### Properties of crystals that contain manganese: bulk modulus, shear modulus and Debye temperature

This table gives calculated bulk modulus, shear modulus and Debye temperature for 9 crystals that contain manganese. The calculations used PET-OMat-S and were run in UPET 0.3.1.

| crystal | structure | bulk modulus (GPa) | shear modulus (GPa) | elastic Debye temperature (K) |
|---|---|---|---|---|
| KMnO2 | I-42d | 46 | 20.83 | 332.98 |
| MnZn6 | Cmmm | 74 | 40.47 | 322.49 |
| MnPtS2 | C2/m | 76 | 19.97 | 213.11 |
| Mn6FePtN2 | P4/mmm | 98 | 55.82 | 369.57 |
| Sc2MnS3 | Immm | 105 | 39.48 | 414.06 |
| Mn2AlP | P2_1 | 128 | 91.88 | 572.99 |
| LuMnRh2 | Heusler | 134 | 58.37 | 301.16 |
| VMnP2 | P-3m1 | 146 | 92.42 | 581.23 |
| Mn3Fe3Si2 | P-6m2 | 165 | 67.17 | 455.57 |

Values of the shear modulus extend from 92.42 GPa in the case of VMnP2 to 19.97 GPa in the case of MnPtS2. Crystals with a higher shear modulus generally have a higher bulk modulus as well. Against this tendency, the bulk modulus of KMnO2 is lower than that of MnPtS2, 46 GPa as opposed to 76 GPa, even though KMnO2 has the higher shear modulus of the two (20.83 GPa as opposed to 19.97 GPa).